Listed below are the maximum atomic spin moment and gap between filled and empty levels of 9 point defects in crystals that contain aluminium, as calculated with RPBE using VASP. All calculations were performed on structures previously relaxed with PBEsol.

```
crystal	crystal structure	defect	max. spin moment of an atom (μB)	gap between filled and empty levels (eV)
Mn4Al11	P-1	Zn-doped, cell of 30 atoms	1.5	0.00
AlB3N4	Amm2	N vacancy (next to 4 B), cell of 47 atoms	0.2	0.19
Al3NO3	R-3m	N interstitial, cell of 29 atoms	0.5	1.14
AlGaO3	Cm	Ga vacancy (6-fold site), cell of 29 atoms	0.4	0.03
Na3AlP2	Ibam	Si-doped, cell of 24 atoms	0.2	0.11
NaAlSi2O6	C2/c	Al vacancy, cell of 39 atoms	0.5	0.00
Al2SeS	–	12.5% Cd, sheet	0.1	0.03
ScAlO3	R3	Mn-doped, cell of 40 atoms	3.6	0.74
Al3InO6	R3	In vacancy, cell of 39 atoms	0.4	0.02
```

For the crystals in the table, the gap between filled and empty levels gives no clear indication of the maximum atomic spin moment. Of the crystals listed, Mn-doped ScAlO3 has the largest maximum atomic spin moment (3.6 μB) and Al2SeS with 12.5% Cd the smallest maximum atomic spin moment (0.1 μB).